The table below gives the surface energy and mean nearest-neighbour distance for 10 films that contain cobalt. All values were obtained from LDA calculations carried out in CP2K 2026.2.

| crystal | crystal structure | film | surface energy (J/m²) | mean nearest-neighbour distance (Å) |
|---|---|---|---|---|
| ZnCoAsBr(11-20) | R3m | 7.0 Å | 0.26 | 2.3316 |
| CoGe(001) | P2_13 | 4.6 Å | 1.65 | 2.2867 |
| ZnCo2Ge(110) | Heusler | 8.0 Å | 1.73 | 2.3823 |
| CoSn(10-10) | P6/mmm | 6.0 Å | 1.76 | 2.4857 |
| CoSi2(110) | fluorite | 5.6 Å | 2.07 | 2.2620 |
| CoSi(001) | P2_13 | 6.6 Å | 2.35 | 2.2606 |
| AlCo(110) | CsCl type | 8.0 Å | 2.57 | 2.3807 |
| ZrCo2Si2(100) | I4/mmm | 5.6 Å | 3.03 | 2.2979 |
| CoNiMo2(110) | Pmmm | 8.6 Å | 3.04 | 2.5006 |
| AlCoO3(10-11) | R-3 | 7.9 Å | 3.04 | 1.7930 |

With a mean nearest-neighbour distance of 2.5006 Å, CoNiMo2(110) stands at the upper end of the range, while AlCoO3(10-11), at 1.7930 Å, marks the lower end. Across the crystals listed, the mean nearest-neighbour distance gives no reliable indication of the surface energy. The mean nearest-neighbour distance of CoSn(10-10) (2.4857 Å) is close to that of CoNiMo2(110) (2.5006 Å), while the surface energy of CoSn(10-10) (1.76 J/m²) departs clearly from that of CoNiMo2(110) (3.04 J/m²).